**Density and volume per atom across crystals that contain aluminium**

For 9 crystals that contain aluminium, the density and volume per atom given here were computed with PET-OMat-S, using UPET. The mean atomic mass in the table is not a calculated result but follows directly from the chemical formula.

```
crystal      structure  mean atomic mass (u)  density (g/cm³)  volume per atom (Å³)
AlNiCuMo          Pmmm                 61.29              7.7                 13.21
Mn2Al5          P4/mbm                 34.97              4.0                 14.62
Hf2Al4C5          R-3m                 47.72              6.6                 11.92
Al6Pt3Rh          P3m1                 85.00              8.8                 16.10
AlGa2In           Pmmm                 70.31              5.7                 20.51
ScAl3Ga2N6        C2/m                 29.12              5.1                  9.41
AlGa2N3             Cc                 34.74              5.1                 11.37
Ta5Cr3Al2C6       P3m1                 74.17             10.3                 11.95
AlIn3P4           Cmce                 61.92              5.0                 20.53
```

On the whole, the mean atomic mass follows the volume per atom. Where the volume per atom is larger, the mean atomic mass is usually higher too. Among the crystals that break the pattern are Mn2Al5 and Ta5Cr3Al2C6, where a larger volume per atom for Mn2Al5 (14.62 Å³ against 11.95 Å³) goes with a lower mean atomic mass (34.97 u against 74.17 u).

Another departure from the trend appears with AlIn3P4 and Al6Pt3Rh. Although the volume per atom of AlIn3P4 is larger (20.53 Å³ compared with 16.10 Å³ for Al6Pt3Rh), its mean atomic mass (61.92 u) is lower than that of Al6Pt3Rh (85.00 u). No crystal here exceeds AlIn3P4 in volume per atom, and none falls below ScAl3Ga2N6, whose value of 9.41 Å³ compares with 20.53 Å³ for AlIn3P4. With a volume per atom of 11.92 Å³ for Hf2Al4C5 and 11.95 Å³ for Ta5Cr3Al2C6, the two are close in this respect, whereas the mean atomic mass is 47.72 u for Hf2Al4C5 and 74.17 u for Ta5Cr3Al2C6.